### Densities of states near the Fermi level of crystals of space group Pmmm

The table lists the densities of states near the Fermi level of 8 crystals of space group Pmmm, calculated with r2SCAN in GPAW. Mean atomic mass is fixed by the formula and is not a result of the calculations.

```
crystal      DOS within 0.2 eV of the Fermi level (states/eV per atom)  mean atomic mass (u)
Ba2AuSbS4                                                         0.21                  90.2
Hg3SnTe2Se2                                                       0.26                 141.7
ZrHf2RuN4                                                         0.34                  75.7
ZrNb3C4                                                           0.34                  52.2
Al5W3                                                             0.46                  85.8
ZrTi2TaSi4                                                        0.51                  60.0
Ti2NbVN4                                                          0.55                  37.0
Ti2V2PdSi3                                                        0.66                  48.5
```

In most cases, a crystal with a higher mean atomic mass has a lower density of states near the Fermi level. Al5W3 and ZrNb3C4 are an exception. With 85.8 u against 52.2 u, Al5W3 has the higher mean atomic mass, yet its density of states near the Fermi level of 0.46 states/eV per atom is higher than the 0.34 states/eV per atom of ZrNb3C4. The highest density of states near the Fermi level belongs to Ti2V2PdSi3 at 0.66 states/eV per atom, the lowest density of states near the Fermi level to Ba2AuSbS4 at 0.21 states/eV per atom. Of the crystals, 3 contain titanium. Their mean density of states near the Fermi level is 0.57 states/eV per atom, against 0.32 states/eV per atom for the others.